Results for crystals of space group C2/m: volume per atom and effective hole mass

This table contains volume per atom and effective hole mass of 6 crystals of space group C2/m, computed at the LDA level with SIESTA.

| crystal | volume per atom (Å³) | hole mass (mₑ) |
|---|---|---|
| Al2O3 | 9.11 | 3.5 |
| Li2As3 | 21.56 | 0.5 |
| ZrHf2S6 | 20.76 | 0.5 |
| Cr2CuAgO4 | 10.86 | 1.1 |
| TaNO | 13.11 | 1.0 |
| Si6GeSnO16 | 8.40 | 1.3 |

Where the volume per atom is larger, the effective hole mass is usually smaller. One exception is given by Al2O3 and Si6GeSnO16, with values of volume per atom of 9.11 Å³ and 8.40 Å³ and values of effective hole mass of 3.5 mₑ and 1.3 mₑ. Here the crystal with the larger volume per atom, Al2O3, has the larger effective hole mass. The volume per atom ranges from 8.40 Å³ for Si6GeSnO16 to 21.56 Å³ for Li2As3.

Measured volumes are usually slightly larger than those from LDA, which leaves the densities slightly too high.